Crystals that contain magnesium: calculated Debye temperature, Poisson's ratio and Young's modulus

This table gathers calculated values of Debye temperature, Poisson's ratio and Young's modulus for 17 crystals that contain magnesium. The calculations used PET-OMAD-S and were run in UPET.

| crystal | elastic Debye temperature (K) | Poisson's ratio | Young's modulus (GPa) |
|---|---|---|---|
| Mg3ZnW4N8 (C2/m) | 621.5 | 0.228 | 418.77 |
| LiMgSn (P6_3/mmc) | 246.6 | 0.302 | 42.70 |
| Mg4CdS5 (R3m) | 294.2 | 0.367 | 45.90 |
| MgSnO3 (R-3) | 544.9 | 0.281 | 195.11 |
| MgAu3 (Cu3Au type) | 184.2 | 0.393 | 83.16 |
| Y3Mg2In (P-3m1) | 237.6 | 0.307 | 53.51 |
| MgCd2Se3 (P3m1) | 184.7 | 0.375 | 37.06 |
| Mg4Si3SnN8 (R3m) | 635.2 | 0.292 | 178.48 |
| Mg2Cd2SeS3 (Cm) | 231.8 | 0.373 | 41.98 |
| MgZnW2O8 (P2) | 416.6 | 0.329 | 150.99 |
| MgPb3Se4 (Pm-3m) | 205.4 | 0.285 | 65.65 |
| MgB2 (P6/mmm) | 1045.1 | 0.185 | 288.65 |
| MgZnGe2As4 (I-4) | 282.7 | 0.295 | 72.59 |
| MgAl4GeN6 (Cm) | 790.0 | 0.258 | 258.55 |
| Mg2Pd3O8 (P6_3mc) | 453.9 | 0.323 | 139.27 |
| MgAg3 (Cu3Au type) | 268.9 | 0.320 | 96.59 |
| Mg4AlInB12 (Immm) | 753.3 | 0.284 | 212.08 |

The Young's modulus and the Debye temperature broadly rise together: where the Young's modulus is higher, the Debye temperature is mostly higher. For MgAu3 and LiMgSn the pattern is reversed: MgAu3 leads in Young's modulus (83.16 GPa against 42.70 GPa), yet its Debye temperature is lower (184.2 K against 246.6 K). On average, the Young's modulus is 285.27 GPa for the 3 crystals that contain nitrogen and 108.95 GPa for the others.